For this comparison I took 8 crystals that contain oxygen and calculated their net spin moments per atom with PBE, using SIESTA. I used crystal structures that had already been relaxed with PBEsol. Unlike the other values, the mean atomic mass comes straight from the chemical formula.

<table>
<tr><th>crystal</th><th>mean atomic mass (u)</th><th>net moment per atom (μB)</th></tr>
<tr><td>CrPtO2 (C2/m)</td><td>69.8</td><td>0.0</td></tr>
<tr><td>Sr2RhO4 (I4/mmm)</td><td>48.9</td><td>0.1</td></tr>
<tr><td>Ba2Sc2MnO6 (I4/mmm)</td><td>46.9</td><td>0.4</td></tr>
<tr><td>La2AlNiO6 (P4/mmm)</td><td>45.9</td><td>0.0</td></tr>
<tr><td>BaSrV2O6 (P-6m2)</td><td>42.3</td><td>0.0</td></tr>
<tr><td>HfTi2MoO8 (Cmmm)</td><td>41.5</td><td>0.2</td></tr>
<tr><td>Ti2MnPdO6 (R3)</td><td>35.3</td><td>0.5</td></tr>
<tr><td>CrO2 (P4_2/mnm)</td><td>28.0</td><td>0.7</td></tr>
</table>

Crystals with a higher mean atomic mass mostly turn out to have a smaller net spin moment per atom. The rule does not hold for Sr2RhO4 compared with La2AlNiO6. Its mean atomic mass is higher (48.9 u versus 45.9 u), but its net spin moment per atom is larger (0.1 μB versus 0.0 μB).